### Computed electron affinity and ionisation energy for films that contain calcium

This section records the electron affinity and ionisation energy calculated for 10 films that contain calcium. All values came from PBEsol calculations carried out in GPAW.

```json
[
  {"crystal": "CaF2(111)", "crystal structure": "fluorite", "film": "9.4 Å", "electron affinity (eV)": 1.33, "ionisation energy (eV)": 8.1},
  {"crystal": "CaCdF4(100)", "crystal structure": "C2/m", "film": "12.5 Å", "electron affinity (eV)": 3.70, "ionisation energy (eV)": 8.0},
  {"crystal": "BaCa2F6(10-10)", "crystal structure": "P-3m1", "film": "7.0 Å", "electron affinity (eV)": 1.37, "ionisation energy (eV)": 7.3},
  {"crystal": "CaZnTe2(110)", "crystal structure": "–", "film": "9 Å, Zn at the surface", "electron affinity (eV)": 5.54, "ionisation energy (eV)": 5.6},
  {"crystal": "CaZn3O4(010)", "crystal structure": "Amm2", "film": "11.8 Å", "electron affinity (eV)": 4.05, "ionisation energy (eV)": 5.4},
  {"crystal": "CaTe(001)", "crystal structure": "rock salt", "film": "18.9 Å", "electron affinity (eV)": 3.12, "ionisation energy (eV)": 4.6},
  {"crystal": "CaBe2As2(11-20)", "crystal structure": "P-3m1", "film": "3.9 Å", "electron affinity (eV)": 2.64, "ionisation energy (eV)": 4.5},
  {"crystal": "BaCa2S3(11-20)", "crystal structure": "P-3m1", "film": "8.3 Å", "electron affinity (eV)": 2.16, "ionisation energy (eV)": 4.3},
  {"crystal": "Ca2OsH6(111)", "crystal structure": "Fm-3m", "film": "4.1 Å", "electron affinity (eV)": 1.10, "ionisation energy (eV)": 3.8},
  {"crystal": "CaH2(110)", "crystal structure": "fluorite", "film": "22.8 Å", "electron affinity (eV)": 2.47, "ionisation energy (eV)": 2.6}
]
```

Of the crystals in the table, CaF2(111) had the highest ionisation energy, at 8.1 eV, and CaH2(110) the lowest, at 2.6 eV. Within this table, the electron affinity showed no consistent dependence on the ionisation energy. For the 3 crystals in the table that contain fluorine, the ionisation energy averaged 7.8 eV. The remaining crystals averaged 4.4 eV.